## Results for crystals that contain carbon: densities of states near the Fermi level

For 11 crystals that contain carbon, the densities of states near the Fermi level were calculated with LDA, using VASP. The values are collected below. These values rest on structures relaxed earlier with PBE. Mean atomic masses are given for comparison. They follow from the formula and are not an output of the calculations.

```
crystal	structure	DOS within 0.2 eV of the Fermi level (states/eV per atom)	mean atomic mass (u)
SnGeSiC	P3m1	0.22	58
WSi3C4	P3m1	0.22	40
Hf2CN	R-3m	0.23	96
Zr2Nb3C2N3	I4mm	0.37	53
TiNb3C2N2	P-6m2	0.44	47
ZrTa2CN2	Pm	0.45	82
MgHfOs2C4	P4mm	0.50	79
Zr6CN3	R3	0.62	60
Ta4CBr	P4mm	0.77	136
Ta2NbC3	P-6m2	0.83	82
ZrVCr4C4	C2/m	0.98	40
```

The mean atomic masses do not follow the densities of states near the Fermi level in any clear way in these data.